Calculated lattice parameter c and electronic permittivity of crystals of space group P6_3/mmc that contain oxygen

This table holds 12 crystals of space group P6_3/mmc that contain oxygen. Its columns give the lattice parameter c and electronic permittivity. All values came from PBEsol calculations in Quantum ESPRESSO.

```
crystal   c (Å)  electronic relative permittivity
AlAuO2   12.207                              8.76
GaCuO2   11.424                              6.04
AlAgO2   12.211                              6.01
AlCuO2   11.285                              5.78
YAgO2    12.248                              5.13
YCuO2    11.267                              5.08
LaScO3   12.216                              4.47
LaAlO3   11.269                              4.08
YAlO3    11.361                              3.82
TiO2      9.618                              3.19
KO        8.851                              2.66
GeO2      9.163                              2.39
```

A higher electronic permittivity generally went with a larger lattice parameter c. This was a tendency, not a strict rule. The tendency failed for AlAuO2 and YAgO2. AlAuO2 had a higher electronic permittivity (8.76 against 5.13). But its lattice parameter c of 12.207 Å was smaller than the 12.248 Å of YAgO2.

The same happened with GaCuO2 and LaScO3. GaCuO2 had a higher electronic permittivity (6.04 for GaCuO2, 4.47 for LaScO3). But its lattice parameter c was smaller, at 11.424 Å compared with 12.216 Å. Down one group of the periodic table, the electronic permittivity went up step by step: AlCuO2 5.78, AlAgO2 6.01, AlAuO2 8.76. Among the crystals that contain aluminium, 5 in all, the electronic permittivity averaged 5.69. The remaining crystals averaged 4.14.